## The Fermi velocity, mean nearest-neighbour distance and density of crystals of space group R3m

For 6 crystals of space group R3m we compute the Fermi velocity, mean nearest-neighbour distance and density with PBE+D3(BJ), using VASP, and collect the results in the table below.

| crystal | mean Fermi velocity (×10⁵ m/s) | mean nearest-neighbour distance (Å) | density (g/cm³) |
|---|---|---|---|
| TaO2 | 1.8 | 2.08 | 9.48 |
| TaTe2 | 2.7 | 2.79 | 9.44 |
| TaSe2 | 2.8 | 2.59 | 8.96 |
| NiPtS2 | 5.0 | 2.23 | 8.37 |
| HfTeSe | 2.4 | 2.75 | 7.95 |
| ScCuSbCl | 5.1 | 2.62 | 5.09 |

The table shows a general tendency for the density to drop as the Fermi velocity grows. One exception concerns TaSe2 and HfTeSe: TaSe2 has the higher Fermi velocity, 2.8 ×10⁵ m/s compared with 2.4 ×10⁵ m/s, but its density, 8.96 g/cm³, is higher than the 7.95 g/cm³ of HfTeSe.

A mean density of 9.29 g/cm³ characterizes the 3 crystals that contain tantalum, compared with 7.14 g/cm³ for the others. The Fermi velocity hardly separates NiPtS2 from ScCuSbCl (5.0 ×10⁵ m/s against 5.1 ×10⁵ m/s), but the density does: 8.37 g/cm³ for NiPtS2, 5.09 g/cm³ for ScCuSbCl. The density spans a range from 5.09 g/cm³ for ScCuSbCl to 9.48 g/cm³ for TaO2.